## Band gap and effective electron mass of crystals that contain oxygen

These 7 crystals that contain oxygen are listed with their band gap and effective electron mass, which we calculated with PBE+D3(BJ) in VASP 6.6.1. The crystal structures were relaxed beforehand with PBEsol, a different method from the one used here.

| crystal | band gap (eV) | electron mass (mₑ) |
|---|---|---|
| Si3GeO8 (P3) | 4.71 | 0.62 |
| Li3AlGa2SO5 (P1) | 3.19 | 0.40 |
| Li3AlGa2S3O3 (P1) | 2.46 | 0.84 |
| Ca5CdO6 (Cm) | 2.44 | 0.43 |
| Ag8S3O (F-43m) | 1.22 | 0.39 |
| MgZn2CdO4 (R3m) | 0.57 | 0.17 |
| MgZn2Cd3O6 (P3m1) | 0.36 | 0.16 |

- As the band gap goes up, the effective electron mass mostly goes up with it.
- Si3GeO8 breaks this: its band gap is larger than that of Li3AlGa2S3O3, 4.71 eV against 2.46 eV, yet its effective electron mass is smaller, 0.62 mₑ against 0.84 mₑ.
- The 3 crystals that contain cadmium have a mean effective electron mass of 0.25 mₑ. For the others it is 0.56 mₑ.
- The effective electron mass spans from MgZn2Cd3O6, at 0.16 mₑ, to Li3AlGa2S3O3, at 0.84 mₑ.